Density and volume per atom for a set of crystals of space group C2/m

I run CHGNet 0.3.0 calculations in the chgnet package for 8 crystals of space group C2/m, and the table shows the resulting density and volume per atom. No calculation goes into the mean atomic mass. The formula fixes it.

```
crystal    mean atomic mass (u)  density (g/cm³)  volume per atom (Å³)
Hf4CN3                    96.00            13.39                11.909
ZrHfN2                    74.43            10.35                11.944
La4B2N5                   58.84             6.44                15.163
Hf3SiO8                   57.63             8.39                11.412
FeNi                      57.27             8.49                11.197
Sr4MnCuO6                 47.08             5.13                15.236
Sc4AlInN6                 33.81             5.02                11.181
Si2C                      22.73             2.84                13.276
```

Sorting by volume per atom does not bring the density into any clear order in this set. The density comes from dividing the mean atomic mass (in u) by the volume per atom (in Å³). Multiplying by 1.6605 then gives the value in g/cm³. Averaged over the crystals that contain hafnium, 3 in all, the volume per atom is 11.755 Å³. For the rest it is 13.211 Å³.